### Crystals of space group P3m1: elastic constant C33, shear modulus and elastic constant C13

The table lists 10 crystals of space group P3m1 with their elastic constant C33, shear modulus and elastic constant C13. We calculate all values with PBEsol in the unnamed plane-wave code.

| crystal | C33 (GPa) | shear modulus (GPa) | C13 (GPa) |
|---|---|---|---|
| GaInSb2 | 96 | 23.30 | 24 |
| InAuPd2 | 244 | 26.13 | 129 |
| Al2In4As5P | 126 | 30.19 | 33 |
| AlGa5As5P | 159 | 43.27 | 31 |
| Al3AsP2 | 158 | 43.60 | 44 |
| InB2SbP2 | 230 | 46.60 | 54 |
| WGeC2 | 452 | 95.29 | 114 |
| TaSi2C3 | 436 | 100.62 | 102 |
| TaNb2WC2 | 491 | 133.65 | 157 |
| TaNbMoP3 | 445 | 134.04 | 169 |

At the top of the shear modulus scale stands TaNbMoP3, with 134.04 GPa. At the bottom stands GaInSb2, with 23.30 GPa. The table shows a trend. The elastic constant C33 is usually higher in crystals whose shear modulus is higher. An exception is Al3AsP2 against InAuPd2: Al3AsP2 has the higher shear modulus of the two (43.60 GPa against 26.13 GPa), yet its elastic constant C33 of 158 GPa is lower than that of InAuPd2 (244 GPa). The mean shear modulus is 122.77 GPa for the 3 crystals that contain tantalum and 44.05 GPa for all others.